Listed below are 8 crystals of three elements together with their net spin moment per atom, transverse speed of sound and longitudinal speed of sound. These values were obtained from PBEsol calculations in the unnamed code.

```
crystal           net moment per atom (μB)  transverse speed of sound (km/s)  longitudinal speed of sound (km/s)
MgVO3 (Cmcm)                          0.20                             3.423                                 7.4
Mn2TeSe (C222)                        0.00                             1.414                                 3.4
CaIr2O6 (P-31m)                       0.22                             2.337                                 4.6
Ca3VO4 (Pm-3m)                        0.00                             4.739                                 7.9
HfVN2 (R3m)                           0.29                             2.869                                 5.9
Fe2Ni4Pt3 (C2/m)                      1.04                             2.624                                 5.1
Fe6Si2B (P-62m)                       1.33                             3.739                                 7.0
Al3Fe2Ni3 (Amm2)                      0.53                             2.981                                 6.2
```

The highest longitudinal speed of sound in the table belongs to Ca3VO4 (7.9 km/s). The lowest belongs to Mn2TeSe (3.4 km/s). The data indicate that longitudinal speed of sound and transverse speed of sound tend to increase together. A higher longitudinal speed of sound is mostly accompanied by a higher transverse speed of sound. One exception is MgVO3, compared with Fe6Si2B. Although the longitudinal speed of sound of MgVO3 is higher (7.4 km/s against 7.0 km/s), its transverse speed of sound (3.423 km/s) is lower than that of Fe6Si2B (3.739 km/s).